### Longitudinal speed of sound, effective electron mass and Young's modulus for a set of crystals that contain gallium

The following values of longitudinal speed of sound, effective electron mass and Young's modulus were computed for 8 crystals that contain gallium. All calculations were performed with PBEsol in GPAW.

```
crystal             longitudinal speed of sound (km/s)  electron mass (mₑ)  Young's modulus (GPa)
Li4Al3GaC4 (P-43m)                                9.91                0.35                 296.42
GaP (wurtzite)                                    6.14                0.17                 124.66
Sr3Ga3Si2GeH3 (R3)                                4.98                0.28                 102.89
Ga2CdSiAs4 (I-42m)                                4.80                0.03                  94.71
Ga5CuS8 (P-42m)                                   4.77                0.19                  73.57
AgGaS2 (P-4m2)                                    4.67                0.11                  60.17
Ga4Ge2SeS (I-4)                                   4.66                0.04                  82.82
GaInCdTe4 (I-4)                                   2.97                0.09                  42.37
```

- At one end of the range lies Li4Al3GaC4, whose Young's modulus of 296.42 GPa is the highest in the table. At the other end lies GaInCdTe4, with 42.37 GPa.
- A tendency can be seen in the table: where the longitudinal speed of sound is higher, the Young's modulus is usually higher too.
- An exception to this is found in Ga5CuS8 and Ga4Ge2SeS. The longitudinal speed of sound of Ga5CuS8 is higher (4.77 km/s against 4.66 km/s), yet its Young's modulus is lower, at 73.57 GPa compared with 82.82 GPa.